**The electronic permittivity and band gap of crystals of three elements**

The table collects calculated electronic permittivity and band gap for 8 crystals of three elements. The method was PBE+D4, and the program VASP. The calculations use structures that had previously been relaxed with PBE.

```
crystal  structure  electronic relative permittivity  band gap (eV)
BaClF       P4/nmm                             2.918          5.449
Be4Se3S      P-43m                             5.837          2.594
AsH4F       P6_3mc                             1.617          4.936
Be4SeS3      P-43m                             5.460          2.662
Be2SeS       P-4m2                             5.652          2.518
H4NF        P6_3mc                             1.783          5.944
CaMgH4      P2_1/m                             4.558          2.354
SrClF       P4/nmm                             2.866          5.949
```

There is a tendency for band gap and electronic permittivity to run in opposite directions: a larger band gap generally comes with a lower electronic permittivity. Compare Be4Se3S with CaMgH4. The band gap of Be4Se3S is 2.594 eV, that of CaMgH4 2.354 eV, and yet the electronic permittivity of Be4Se3S (5.837) is higher than that of CaMgH4 (4.558). The electronic permittivity ranges from 1.617 for AsH4F to 5.837 for Be4Se3S.